### Selenium-doped crystals, calculated distance to the site's neighbours and gap between filled and empty levels

The table below lists the distance to the site's neighbours and gap between filled and empty levels of 9 selenium-doped crystals, calculated with r2SCAN in the unnamed code.

| crystal | crystal structure | defect | mean distance to neighbours (Å) | gap between filled and empty levels (eV) |
|---|---|---|---|---|
| SrSiO3 | cubic perovskite | Se-doped, cell of 40 atoms | 2.358 | 2.86 |
| WO3 | P4/nmm | Se-doped, cell of 32 atoms | 1.745 | 1.72 |
| ZnCd5S6 | P3m1 | Se-doped, cell of 36 atoms | 2.571 | 1.61 |
| ZnMoO4 | P2/c | Se-doped, cell of 48 atoms | 2.433 | 1.32 |
| Al4C3 | R-3m | Se-doped, cell of 49 atoms | 1.793 | 0.19 |
| GaP | wurtzite | Se-doped, cell of 48 atoms | 2.586 | 0.00 |
| Ga2In6As7P | Pm | Se-doped, cell of 32 atoms | 2.740 | 0.00 |
| SiGe | zinc blende | Se-doped, cell of 54 atoms | 2.588 | 0.00 |
| BaSrCd4P4 | C2/m | Se-doped, cell of 30 atoms | 2.895 | 0.00 |

In most cases, the crystals with the larger gap between filled and empty levels showed the smaller distance to the site's neighbours. Se-doped ZnCd5S6 and Se-doped Al4C3 went against the tendency. The gap between filled and empty levels was larger for Se-doped ZnCd5S6 (1.61 eV) than for Se-doped Al4C3 (0.19 eV), while the distance to the site's neighbours of Se-doped ZnCd5S6 (2.571 Å) was larger than that of Se-doped Al4C3 (1.793 Å). The 3 crystals that contain phosphorus had a mean distance to the site's neighbours of 2.740 Å, the others one of 2.248 Å.